In the table, 16 crystals of three elements are given with their volume per atom and minimum direct gap, which were obtained from rSCAN calculations in GPAW 26.7.0. The mean atomic mass column is obtained from the formula alone, not from the calculations.

```
crystal,volume per atom (Å³),minimum direct gap (eV),mean atomic mass (u)
CaHfO3 (cubic perovskite),13.6,4.6,53.3
SrSiO3 (cubic perovskite),9.8,4.3,32.7
LaGaO3 (cubic perovskite),11.8,4.1,51.3
KLuS2 (R-3m),24.6,3.6,69.5
GeSiC2 (P3m1),11.1,3.5,31.2
AlInP2 (P3m1),22.9,2.0,50.9
MgZn2Te3 (P3m1),30.1,1.9,89.6
TaCu3Te4 (P-43m),26.5,1.8,110.2
HfPdGe (half-Heusler),18.9,1.8,119.2
KNbS3 (R3m),23.8,1.5,45.6
GaAlAs2 (P-4m2),22.9,1.5,61.6
YTlTe2 (I4/mcm),36.0,1.4,137.1
HgPbS2 (P3m1),30.5,1.2,118.0
Zn3Te2Se (P3m1),26.4,1.1,88.4
CdHgS2 (P3m1),25.7,0.6,94.3
HgCdTe2 (P-4m2),35.4,0.3,142.1
```

In general, the volume per atom is smaller where the minimum direct gap is larger. KLuS2 and HfPdGe go against this. Although the minimum direct gap of KLuS2 (3.6 eV) is larger than that of HfPdGe (1.8 eV), a larger volume per atom is obtained for KLuS2: 24.6 Å³ against 18.9 Å³. Another exception is given by MgZn2Te3 and KNbS3. The larger minimum direct gap is found for MgZn2Te3 (1.9 eV against 1.5 eV), but its volume per atom of 30.1 Å³ is larger than the 23.8 Å³ of KNbS3. Averaged over the 3 crystals that contain oxygen, the minimum direct gap is 4.3 eV. For the remaining crystals, the average is 1.7 eV.